## Table of effective electron masses for crystals that contain indium

Here we compare 10 crystals that contain indium. We calculate their effective electron masses with GLLB-SC, using GPAW. The structures come from an earlier relaxation with PBEsol. The formula fixes the mean atomic mass, so no calculation enters it.

```
crystal       structure  electron mass (mₑ)  mean atomic mass (u)
InAgO2             R-3m                0.33                    64
AlInAs2             R3m                0.08                    73
In2O3            P3_121                0.18                    56
InP         zinc blende                0.08                    73
Sc2GaInSe6           R3                0.49                    75
AlInAs2           P-4m2                0.09                    73
GaInBi2S6         P-6m2                0.39                    79
GaIn3O6              R3                0.24                    51
AlIn2N3           P-3m1                0.16                    50
Ga3InO6              R3                0.26                    42
```

Here the effective electron mass gives no clear guide to the mean atomic mass.